**Band gap, density and volume per atom across crystals of space group Pnma that contain tin**

Below are band gap, density and volume per atom of 11 crystals of space group Pnma that contain tin. All values come from PBEsol calculations in GPAW.

```
crystal  band gap (eV)  density (g/cm³)  volume per atom (Å³)
Rh2Sn              0.0             11.5                15.594
PdSn               0.0              9.9                18.924
HfSn               0.0             11.3                21.811
SrInSn             0.0              6.0                29.431
SrCaSn             0.3              4.0                33.803
SrSnS3             0.7              4.5                22.165
HfSnS3             0.8              5.7                22.890
SrSnO3             2.0              6.4                13.208
CsSnBr3            2.2              4.6                35.753
SnCl2              2.9              4.2                25.270
CsSnCl3            3.0              3.9                30.832
```

The volume per atom ranges from 13.208 Å³ for SrSnO3 to 35.753 Å³ for CsSnBr3. The density and the volume per atom largely run against each other: a higher density usually comes with a smaller volume per atom. An exception: the density of SrInSn is higher than that of SrSnS3 (6.0 g/cm³ against 4.5 g/cm³), whereas its volume per atom is larger (29.431 Å³ against 22.165 Å³). The higher density of SrInSn despite its larger volume per atom follows from its mean atomic mass, 107.0 u compared with 60.5 u for SrSnS3. A further deviation concerns HfSn and SrSnO3. Although HfSn has the higher density (11.3 g/cm³, compared with 6.4 g/cm³ for SrSnO3), its volume per atom is larger, at 21.811 Å³ compared with 13.208 Å³ for SrSnO3. Density is mean atomic mass over volume per atom. For HfSn the mean atomic mass is 148.6 u, for SrSnO3 only 50.9 u, which makes HfSn denser even with its larger volume per atom. As is usual for PBEsol, the calculated band gaps tend to fall below measured values.